## Calculated bulk modulus, effective electron mass and transverse speed of sound of crystals that contain cadmium

For this exercise, the bulk modulus, effective electron mass and transverse speed of sound of 7 crystals that contain cadmium were calculated with PBE, using VASP, and collected in the table below.

```
crystal,bulk modulus (GPa),electron mass (mₑ),transverse speed of sound (km/s)
MgCd2Se2S (P-3m1),65,0.218,2.4
ZnBeCdS3 (P3m1),66,0.201,2.7
Be2Cd2TeSe3 (Pmm2),54,0.133,2.2
Mg2CdHgTe3S (Pmm2),37,0.105,1.7
Li4ZnCd3P4 (P-43m),56,0.086,3.1
ZnCdHgS3 (Cm),57,0.085,2.0
Cd5TeSe4 (I-4m2),43,0.045,1.6
```

Reading down the column, we found the highest bulk modulus for ZnBeCdS3 (66 GPa) and the lowest bulk modulus for Mg2CdHgTe3S (37 GPa). When the crystals were compared by transverse speed of sound and by bulk modulus, a higher transverse speed of sound was mostly matched by a higher bulk modulus. One exception was Li4ZnCd3P4. Its transverse speed of sound of 3.1 km/s was higher than the 2.4 km/s of MgCd2Se2S, but its bulk modulus of 56 GPa was lower than the 65 GPa of MgCd2Se2S.